The volume per atom, density and formation energy of crystals of space group Amm2

None of the numbers in this table were measured. They are the volume per atom, density and formation energy of 19 crystals of space group Amm2, computed with PBE in CP2K. The mean atomic mass in the table is not a result of the calculations. It follows directly from the chemical formula.

| crystal | volume per atom (Å³) | mean atomic mass (u) | density (g/cm³) | formation energy (eV/atom) |
|---|---|---|---|---|
| Sr2HfTiO6 | 13.3 | 49.76 | 6.2 | -3.2680 |
| BaSrTi2O6 | 13.0 | 41.67 | 5.3 | -3.1280 |
| Zr3GeO8 | 11.4 | 39.52 | 5.8 | -2.8261 |
| Ba3Ti2SnO9 | 13.9 | 51.36 | 6.1 | -2.7415 |
| CaTi2PbO6 | 13.3 | 43.90 | 5.5 | -2.7344 |
| RbTaO3 | 13.7 | 62.88 | 7.6 | -2.6314 |
| CaTi2PbSO5 | 15.2 | 45.51 | 5.0 | -2.4567 |
| Sr2Zr2Sb3Cl3 | 31.8 | 82.93 | 4.3 | -1.1731 |
| Cd2SeSO8 | 14.6 | 38.65 | 4.4 | -0.9855 |
| Ni2Pd2PtRuSi3 | 13.4 | 78.96 | 9.8 | -0.5554 |
| Li6SbPTe8 | 29.0 | 75.95 | 4.3 | -0.4453 |
| HfTaSi4 | 15.7 | 78.63 | 8.3 | -0.4221 |
| Ca2GaAg | 27.3 | 64.44 | 3.9 | -0.3662 |
| Au4SiPbP4 | 20.8 | 114.71 | 9.2 | -0.0357 |
| Si15C | 18.9 | 27.08 | 2.4 | 0.0870 |
| Ge7Pb | 26.4 | 89.45 | 5.6 | 0.1101 |
| Ge15C | 22.3 | 68.84 | 5.1 | 0.1497 |
| Sn15C | 34.1 | 112.04 | 5.5 | 0.2095 |
| Si2Ge3C3 | 14.8 | 38.76 | 4.3 | 0.7090 |

The highest formation energy belongs to Si2Ge3C3 (0.7090 eV/atom), while Sr2HfTiO6 has the lowest (-3.2680 eV/atom). There is a general tendency in the table for a higher formation energy to go along with a larger volume per atom.

One exception is Si2Ge3C3. Its formation energy of 0.7090 eV/atom is higher than the -1.1731 eV/atom of Sr2Zr2Sb3Cl3, but its volume per atom, at 14.8 Å³, is smaller than that of Sr2Zr2Sb3Cl3, at 31.8 Å³. Consider Si15C 0.0870 eV/atom, Ge15C 0.1497 eV/atom, Sn15C 0.2095 eV/atom. As one element is replaced by the next heavier member of its group, the formation energy increases each time.